# Results for crystals of space group P-31m that contain oxygen: longitudinal speed of sound, density and lattice parameter c

This table contains longitudinal speed of sound, density and lattice parameter c of 8 crystals of space group P-31m that contain oxygen. The values come from SevenNet-0 calculations run in SevenNet.

```
crystal  longitudinal speed of sound (km/s)  density (g/cm³)  c (Å)
PbSb2O6                               4.622             6.60  5.482
PbAs2O6                               5.178             6.30  5.580
ThHf2O6                               5.296             8.88  4.982
NiSb2O6                               5.675             6.20  4.526
ThZr2O6                               5.996             6.44  4.973
NiAs2O6                               6.407             5.48  4.542
ZrGe2O6                               7.682             5.67  4.620
NiP2O6                                8.032             4.48  4.574
```

Of all entries, NiP2O6 shows the highest longitudinal speed of sound (8.032 km/s) and PbSb2O6 the lowest (4.622 km/s). Longitudinal speed of sound and density tend to move in opposite directions here. Crystals with a higher longitudinal speed of sound mostly show a lower density. ThHf2O6 and PbSb2O6 do not follow this tendency. ThHf2O6 has the higher longitudinal speed of sound (5.296 km/s against 4.622 km/s), but its density is higher (8.88 g/cm³ against 6.60 g/cm³). Replacing one element by the next member of its group lowers the longitudinal speed of sound at each step: NiP2O6 8.032 km/s, NiAs2O6 6.407 km/s, NiSb2O6 5.675 km/s.